Films with (010) faces that contain antimony: mean nearest-neighbour distance, surface energy and band gap

The following table gives the mean nearest-neighbour distance, surface energy and band gap for 8 films with (010) faces that contain antimony. Every entry is the result of an r2SCAN calculation performed with the unnamed code.

| crystal | crystal structure | film | mean nearest-neighbour distance (Å) | surface energy (J/m²) | band gap (eV) |
|---|---|---|---|---|---|
| AgSbSe(010) | Pnma | 6.4 Å | 2.55 | 0.260 | 0.985 |
| CdSb(010) | Pbca | 8.4 Å | 2.80 | 0.392 | 0.953 |
| AlIn4Sb5(010) | Cm | 9.1 Å | 2.76 | 0.459 | 1.073 |
| CaSb2(010) | P2_1/m | 4.3 Å | 2.95 | 0.522 | 0.000 |
| Ga3Sb2P(010) | Imm2 | 18.7 Å | 2.46 | 0.558 | 0.524 |
| Al6SbAs3P2(010) | Cm | 6.1 Å | 2.38 | 0.832 | 1.192 |
| NiSb2(010) | Pnnm | 6.3 Å | 2.50 | 0.924 | 0.000 |
| LaSbO4(010) | Pbcn | 19.4 Å | 2.03 | 1.042 | 3.469 |

The highest surface energy in the table belongs to LaSbO4(010) and the lowest to AgSbSe(010). I find that mean nearest-neighbour distance and surface energy tend to move in opposite directions: where the mean nearest-neighbour distance is larger, the surface energy is usually lower. I note an exception in CaSb2(010) and AgSbSe(010). Although CaSb2(010) has a larger mean nearest-neighbour distance (2.95 Å) than AgSbSe(010) (2.55 Å), its surface energy of 0.522 J/m² is higher than the 0.260 J/m² found for AgSbSe(010).